### Distance to the site's neighbours and density of states near the Fermi level for a set of point defects in crystals that contain nickel

Here we present distance to the site's neighbours and density of states near the Fermi level for 15 point defects in crystals that contain nickel, all calculated with PBEsol in the unnamed code.

| crystal | crystal structure | defect | mean distance to neighbours (Å) | DOS within 0.4 eV of the Fermi level (states/eV per atom) |
|---|---|---|---|---|
| MnFeNi5Pt | Immm | Co-doped, cell of 32 atoms | 2.47 | 0.877 |
| FeNi | P4/mmm | Al-doped, cell of 32 atoms | 2.50 | 0.783 |
| Al5Ni3 | C2/m | 16.7% Fe | 2.64 | 0.507 |
| NiS | R3m | 16.7% Cu | 2.40 | 0.581 |
| Ni3Se4 | C2/m | Br-doped, cell of 28 atoms | 2.52 | 0.621 |
| NiSi | P2_13 | 6.25% Sn | 2.55 | 0.373 |
| Cd3Ni3S4 | Pm | 25% P | 2.08 | 0.491 |
| Ni3PdSi4 | Pm | 8.33% Zn | 2.58 | 0.308 |
| Co3NiSi4 | R3 | Pt-doped, cell of 32 atoms | 2.59 | 0.344 |
| Ni3Cu3Sn2 | Pm | 12.5% Cd | 2.67 | 0.527 |
| Fe3Ni4 | R-3m | 8.33% Ga | 2.49 | 1.079 |
| Fe4Ni7Pt5 | P-4m2 | 10% Ag | 2.60 | 0.909 |
| CoNi2S4 | spinel | Bi-doped, cell of 28 atoms | 2.56 | 0.590 |
| NiSi2 | fluorite | Be-doped, cell of 24 atoms | 2.33 | 0.286 |
| CoNi3Si4 | Pm | 16.7% Al, +2% biaxial strain in the (100) plane | 2.57 | 0.333 |

At the two ends of the density of states near the Fermi level range sit Fe3Ni4 with 8.33% Ga, with 1.079 states/eV per atom, and Be-doped NiSi2, with 0.286 states/eV per atom. No clear trend links the distance to the site's neighbours to the density of states near the Fermi level within this table. For the 4 crystals that contain iron, the density of states near the Fermi level averages 0.912 states/eV per atom. The other crystals average 0.451 states/eV per atom. For Ni3PdSi4 with 8.33% Zn and Fe4Ni7Pt5 with 10% Ag, the distance to the site's neighbours is almost the same (2.58 Å and 2.60 Å), while the density of states near the Fermi level differs markedly (0.308 states/eV per atom and 0.909 states/eV per atom).